Table of Poisson's ratio and elastic constant C44 for crystals that contain niobium

Each of the 10 crystals that contain niobium in this table comes with its Poisson's ratio and elastic constant C44, as calculated with PET-OMat-S in UPET 0.3.1.

| crystal | structure | Poisson's ratio | C44 (GPa) |
|---|---|---|---|
| TiNb3Al2Rh6 | P-3m1 | 0.457 | 5 |
| TaNbRu2 | P4/mmm | 0.350 | 69 |
| Ti2Nb4C3 | P-3m1 | 0.346 | 33 |
| Ta2Nb3C5 | P-6m2 | 0.338 | 53 |
| TaNbN | P3m1 | 0.337 | 73 |
| Nb4CrN5 | I4/mmm | 0.313 | 73 |
| NbCo4W | P-6m2 | 0.301 | 77 |
| HfNbN | P4/nmm | 0.295 | 96 |
| Nb2VCN2 | I4/mmm | 0.287 | 90 |
| Zr3Hf2NbN6 | P3m1 | 0.261 | 113 |

TiNb3Al2Rh6 has the highest Poisson's ratio in the table, at 0.457, and Zr3Hf2NbN6 the lowest, at 0.261. Here Poisson's ratio and elastic constant C44 pull in opposite directions. Where the Poisson's ratio is higher, the elastic constant C44 is usually lower.

Compare TaNbRu2 with Ti2Nb4C3. TaNbRu2 has a higher Poisson's ratio, 0.350 against 0.346, and still its elastic constant C44, at 69 GPa, is higher than that of Ti2Nb4C3, at 33 GPa. On average, the Poisson's ratio is 0.299 for the 5 crystals that contain nitrogen and 0.358 for the others.